### Results for films that contain lanthanum: density of states near the Fermi level and work function

For 7 films that contain lanthanum, the density of states near the Fermi level and work function were calculated with PBE+D4 using VASP 6.6.1. The results are collected in the following table. The geometries were taken from an earlier relaxation carried out with PBEsol.

\begin{tabular}{lrrrr}
\hline
crystal & crystal structure & film & DOS within 0.2 eV of the Fermi level (states/eV per atom) & work function (eV) \\
\hline
NaSr2La3(11-20) & – & 12 Å, Na at the surface & 1.573 & 2.86 \\
BaSr2La3(11-20) & – & 12 Å, Ba at the surface & 2.078 & 2.31 \\
SrLa(11-20) & – & 12 Å, Sr at the surface & 1.920 & 2.55 \\
LaO(110) & rock salt & 9.0 Å & 0.690 & 2.56 \\
LaTe(001) & rock salt & 6.4 Å & 0.543 & 3.08 \\
LaInCu2(110) & Heusler & 7.2 Å & 0.641 & 3.14 \\
Sr2CaLa3(11-20) & – & 12 Å, Ca at the surface & 1.875 & 2.81 \\
\hline
\end{tabular}

- The density of states near the Fermi level ranges from 0.543 states/eV per atom for LaTe(001) to 2.078 states/eV per atom for BaSr2La3(11-20).
- In general, the density of states near the Fermi level is lower where the work function is larger, with some exceptions.
- The tendency does not hold for NaSr2La3(11-20) and LaO(110): with 2.86 eV the work function of NaSr2La3(11-20) is larger than the 2.56 eV of LaO(110), while the density of states near the Fermi level of NaSr2La3(11-20), 1.573 states/eV per atom, is higher than that of LaO(110), 0.690 states/eV per atom.
- Averaged over the 4 crystals that contain strontium, the density of states near the Fermi level is 1.861 states/eV per atom. For the others, the average is 0.625 states/eV per atom.